## Table of formation energy, minimum optical phonon frequency and maximum zone-centre phonon frequency without LO shift for crystals that contain titanium

Using PET-MAD-S 1.6 in UPET 0.3.1, we calculate the formation energy, minimum optical phonon frequency and maximum zone-centre phonon frequency without LO shift for each of 14 crystals that contain titanium. The table shows the values.

```
crystal,formation energy (eV/atom),min. optical phonon at Γ (cm⁻¹),"max. phonon at Γ, no LO shift (cm⁻¹)"
HfTiC2 (Cmmm),-0.122,-302.15,651.80
HfTi2MoN4 (I-4m2),-1.528,-209.38,567.87
Ti3V2N5 (Immm),-1.678,-85.79,581.62
Ti6Nb2Si7Ge (Pmmm),-0.461,-76.58,400.34
HfTi5Si6 (Pmmm),-0.505,-38.90,388.56
Ti2PtIrSi4 (Pm),-0.524,40.44,475.29
Cs4TiSnCl12 (P4/mmm),-1.987,40.85,332.72
Zr2HfTi2N5 (R-3m),-1.941,89.47,556.22
ZrHfTiN3 (P3m1),-1.943,115.79,539.69
HfTiN2 (C2/m),-1.946,123.60,602.91
ThTiB4 (Cmmm),-0.769,124.11,853.29
TiNbCN (C2/m),-1.272,165.92,660.44
Ti3VSi8 (Amm2),-0.489,175.86,478.33
TiVMoSi6 (P2),-0.467,184.26,423.29
```

We find no clear link between minimum optical phonon frequency and formation energy here. Of all entries, HfTiC2 shows the highest formation energy (-0.122 eV/atom) and Cs4TiSnCl12 the lowest formation energy (-1.987 eV/atom). We find nearly the same minimum optical phonon frequency for Ti2PtIrSi4 and Cs4TiSnCl12, 40.44 cm⁻¹ and 40.85 cm⁻¹, while their values of formation energy, -0.524 eV/atom and -1.987 eV/atom, differ clearly. We split the table into the 6 crystals that contain nitrogen and the others. The mean formation energy is -1.718 eV/atom for the first group and -0.665 eV/atom for the second. The table reports each imaginary frequency with a minus sign, so any negative entry signals that the structure is unstable in this form.